### Table of maximum atomic spin moment and maximum gap near the Fermi level for point defects in crystals that contain caesium

Using VASP 6.6.1 with PBEsol, the maximum atomic spin moment and maximum gap near the Fermi level were calculated for 21 point defects in crystals that contain caesium. The table shows the results.

```
crystal      crystal structure                                          defect  max. spin moment of an atom (μB)  max. gap near the Fermi level (eV)
Cs2O                      R-3m                                         14.3% N                               0.6                                0.36
Cs2TiCu2Se4           P4_2/mcm                      Mn-doped, cell of 36 atoms                               3.6                                0.48
Cs2NbCuSe4                Fddd                                        16.7% Zn                               0.3                                1.45
Cs2SiAsP                  Ima2              P-on-Si antisite, cell of 30 atoms                               0.1                                0.53
Cs2BrCl                 P4/mmm  25% S, +1.2% biaxial strain in the (001) plane                               0.5                                3.65
Cs2PdBr4                P4/mmm                      Te-doped, cell of 28 atoms                               0.4                                0.39
Cs2S3                   Cmc2_1                       P-doped, cell of 30 atoms                               0.2                                0.58
Cs2TeCl6                 Fm-3m             Te-on-Cl antisite, cell of 36 atoms                               0.4                                1.49
CsKNiF6                  F-43m                     F vacancy, cell of 35 atoms                               0.7                                0.80
CsClO3                     R3m                       S-doped, cell of 35 atoms                               0.2                                3.34
CsRbMnF6                 F-43m                      Fe-doped, cell of 36 atoms                               2.7                                1.38
Cs2PbO3                   Cmcm                                         5.56% N                               0.6                                0.40
CsAlO2                   Fd-3m                      Zn-doped, cell of 32 atoms                               0.1                                4.08
Cs2HfF6                  P-3m1                     F vacancy, cell of 26 atoms                               0.3                                5.70
Cs2AgSbCl6               Fm-3m                    Cl vacancy, cell of 29 atoms                               0.3                                0.67
Cs2PtC2                  P-3m1                     C vacancy, cell of 29 atoms                               0.5                                0.43
Cs2SnBr6                 Fm-3m                                        16.7% Se                               0.5                                1.79
CsRbAg4I6                 Amm2                                        16.7% Te                               0.3                                1.47
CsCuO                     Cmcm                                         12.5% F                               0.2                                0.30
Cs2MnCl4                I4/mmm                O interstitial, cell of 29 atoms                               4.3                                1.58
Cs2LiInCl6               Fm-3m                                         8.33% O                               0.7                                2.46
```

The maximum gap near the Fermi level ranges from 0.30 eV for CsCuO with 12.5% F to 5.70 eV for the F vacancy in Cs2HfF6. For these crystals, the maximum gap near the Fermi level does not follow the maximum atomic spin moment in any clear way.